Table of band gaps for crystals that contain magnesium

I used GPAW 26.7.0 with r2SCAN to calculate the band gaps of 10 crystals that contain magnesium. The table collects the results. The crystal structures come from an earlier relaxation with PBE. The column with the mean atomic mass is taken from the formula, not from the calculations.

| crystal | band gap (eV) | mean atomic mass (u) |
|---|---|---|
| MgRh (CsCl type) | 0.00 | 64 |
| Mg2Zn3SnSe3S3 (P31m) | 1.15 | 58 |
| NaMgSb (P4/nmm) | 1.47 | 56 |
| MgZn2 (cubic Laves) | 0.00 | 52 |
| MgSiAs2 (I-42d) | 1.57 | 51 |
| Mg2GeSnO6 (R3) | 3.63 | 34 |
| Mg2SiSnO6 (R3) | 4.08 | 29 |
| MgSiP2 (I-42d) | 1.65 | 29 |
| MgSiN2 (P3m1) | 2.00 | 20 |
| Mg2SiO4 (I4/mmm) | 4.42 | 20 |

Separating out the 3 crystals that contain oxygen gives a mean band gap of 4.04 eV for them and 1.12 eV for the rest. Crystals with a larger band gap mostly have a lower mean atomic mass. The tendency does not hold for Mg2SiSnO6 and MgSiN2. The band gap of Mg2SiSnO6 is larger (4.08 eV against 2.00 eV), but its mean atomic mass (29 u) is higher than that of MgSiN2 (20 u).